**Calculated elastic constant C12, elastic constant C33 and elastic constant C13 for crystals that contain nickel**

Using MACE with MACE-MPA-0, I calculated the elastic constant C12, elastic constant C33 and elastic constant C13 of 11 crystals that contain nickel, as listed below.

\begin{tabular}{lrrrr}
\hline
crystal & structure & C12 (GPa) & C33 (GPa) & C13 (GPa) \\
\hline
CoNi2Ru & R3m & 181.5 & 458.9 & 113.04 \\
ZnCr2Ni3 & P4/mmm & 63.3 & 316.0 & 132.85 \\
Nb3Ni4 & I4/mmm & 151.3 & 279.7 & 124.80 \\
TiFeNiPt & P4mm & 224.4 & 275.8 & 134.22 \\
InNi6Sn & P4/mmm & 128.3 & 225.9 & 126.56 \\
Ni2Pt2MoSi4 & P3m1 & 151.0 & 220.5 & 127.28 \\
Mn2GaCdNi4 & R-3m & 98.0 & 212.4 & 84.01 \\
Ni2Pt2IrSi4 & P3m1 & 145.6 & 204.0 & 102.14 \\
FeNiC2O6 & R-3 & 97.7 & 144.9 & 65.69 \\
Fe5Ni & R-3m & 71.3 & 93.3 & 73.56 \\
NiBi4 & P4/nbm & 41.6 & 45.1 & 29.28 \\
\hline
\end{tabular}

- There was a general tendency for a higher elastic constant C33 to go with a higher elastic constant C13.
- One exception was CoNi2Ru: its elastic constant C33 was higher than that of TiFeNiPt (458.9 GPa against 275.8 GPa), yet its elastic constant C13 was lower (113.04 GPa against 134.22 GPa).
- Another exception was Nb3Ni4. Its elastic constant C33 of 279.7 GPa was higher than the 220.5 GPa of Ni2Pt2MoSi4, but its elastic constant C13, 124.80 GPa, was lower than the 127.28 GPa of Ni2Pt2MoSi4.
- The elastic constant C13 ranged from 29.28 GPa for NiBi4 up to 134.22 GPa for TiFeNiPt.

These results said nothing about whether each crystal can actually be made. Some of them exist only on paper.